Computed density, minimum direct gap and elastic constant C11 for crystals of space group P4/mmm

For 13 crystals of space group P4/mmm, we calculated density, minimum direct gap and elastic constant C11 with r2SCAN in the unnamed plane-wave code. The results are in the table. The mean atomic mass is not a calculated result. It follows from the formula.

```
crystal     density (g/cm³)  minimum direct gap (eV)  mean atomic mass (u)  C11 (GPa)
GaPb2SbO6             9.307                    1.481                  70.2        314
SrSn2PbO6             7.750                    3.148                  62.8        313
Ba3ZrHf2O9            7.575                    4.039                  66.9        333
Sr2GaSbO6             6.212                    2.034                  46.3        331
Sc2InN3               5.775                    0.757                  41.1        412
KLaZr2O6              5.373                    3.821                  45.6        313
HfSF2                 4.995                    2.008                  62.1        256
Sc3GaN4               4.935                    0.630                  32.6        433
Y2Sc5AlN8             4.706                    0.519                  33.9        366
SrCaO2                4.253                    3.859                  39.9        192
Sc3AlN4               4.219                    0.500                  27.2        454
Sc2AlN3               4.194                    0.504                  26.5        467
Mg5ZnS6               3.019                    2.348                  31.6        160
```

Crystals with a higher elastic constant C11 mostly have a smaller minimum direct gap. Compare Ba3ZrHf2O9 and HfSF2. Ba3ZrHf2O9 has a higher elastic constant C11 (333 GPa, against 256 GPa for HfSF2), but a larger minimum direct gap (4.039 eV, against 2.008 eV). For the 5 crystals that contain nitrogen, the elastic constant C11 averages 426 GPa. The remaining crystals average 276 GPa. Sc2AlN3 has the highest elastic constant C11, at 467 GPa. Mg5ZnS6 has the lowest elastic constant C11, at 160 GPa.